I ran PBEsol calculations in GPAW for 18 crystals of space group Pmm2, and the table gives their density of states near the Fermi level and Fermi velocity. Mean atomic masses are taken from the formulas and are not calculated results.

| crystal | DOS within 0.2 eV of the Fermi level (states/eV per atom) | mean atomic mass (u) | mean Fermi velocity (×10⁵ m/s) |
|---|---|---|---|
| Au3Sb | 0.297 | 178 | 8.839 |
| AgAuPt2 | 0.468 | 174 | 6.941 |
| PtIrWMo | 0.511 | 167 | 5.237 |
| TaMoSnC | 0.508 | 102 | 3.716 |
| TaGeSnC | 0.496 | 96 | 4.725 |
| NiPtSiGe | 0.231 | 89 | 6.492 |
| HfFeCoNi | 0.938 | 88 | 2.264 |
| TaNbCN | 0.524 | 75 | 3.814 |
| AlGe2Sn | 0.398 | 73 | 9.479 |
| GaInAsN | 0.235 | 68 | 5.423 |
| SiPbC2 | 0.337 | 65 | 7.028 |
| TiWC2 | 0.839 | 64 | 2.654 |
| Co2NiCu | 1.040 | 60 | 2.611 |
| Li2ScTa | 0.775 | 60 | 3.219 |
| Al2CuAg | 0.243 | 56 | 8.397 |
| NbCrSiC | 0.652 | 46 | 2.390 |
| TiMoC2 | 0.863 | 42 | 2.598 |
| CaO3 | 0.268 | 22 | 5.787 |

Of the crystals in the table, Co2NiCu has the highest density of states near the Fermi level, at 1.040 states/eV per atom, and NiPtSiGe has the lowest density of states near the Fermi level, at 0.231 states/eV per atom. The Fermi velocity and the density of states near the Fermi level tend to move in opposite directions in this set. An exception to this is AlGe2Sn. Its Fermi velocity (9.479 ×10⁵ m/s) is higher than that of NiPtSiGe (6.492 ×10⁵ m/s), yet its density of states near the Fermi level (0.398 states/eV per atom) is higher than the 0.231 states/eV per atom of NiPtSiGe. Averaged over the 3 crystals that contain nickel, the density of states near the Fermi level is 0.736 states/eV per atom. For the rest it is 0.494 states/eV per atom.

Calculations of this kind do not show whether all of these crystals can be made, and some of them exist only on paper.